## The density of states near the Fermi level and work function of films with (100) faces

This section collects the density of states near the Fermi level and work function of 6 films with (100) faces. Every value was obtained from LDA calculations carried out in CP2K. The crystal structures were not relaxed with the method used for the properties but, in a preceding step, with PBE.

| crystal | crystal structure | film | DOS within 0.2 eV of the Fermi level (states/eV per atom) | work function (eV) |
|---|---|---|---|---|
| Ca3Al2GaSb(100) | Imm2 | 4.3 Å | 0.73 | 3.691 |
| Zr2Si3Ge(100) | C2 | 4.5 Å | 0.60 | 4.249 |
| Ga3Co(100) | P4_2/mnm | 6.3 Å | 0.81 | 4.415 |
| AlCu(100) | C2/m | 4.3 Å | 0.25 | 4.639 |
| Co2NiSi6(100) | Immm | 5.7 Å | 0.51 | 5.056 |
| VO2(100) | rutile | 6.9 Å | 0.46 | 6.186 |

At 0.81 states/eV per atom, the density of states near the Fermi level of Ga3Co(100) is highest among these crystals, and at 0.25 states/eV per atom, that of AlCu(100) is lowest. The density of states near the Fermi level and the work function broadly move in opposite directions. Where the density of states near the Fermi level is higher, the work function is usually smaller. Comparing Ga3Co(100) with Ca3Al2GaSb(100) shows a departure from the tendency: Ga3Co(100) has the higher density of states near the Fermi level (0.81 states/eV per atom versus 0.73 states/eV per atom) but the larger work function (4.415 eV versus 3.691 eV).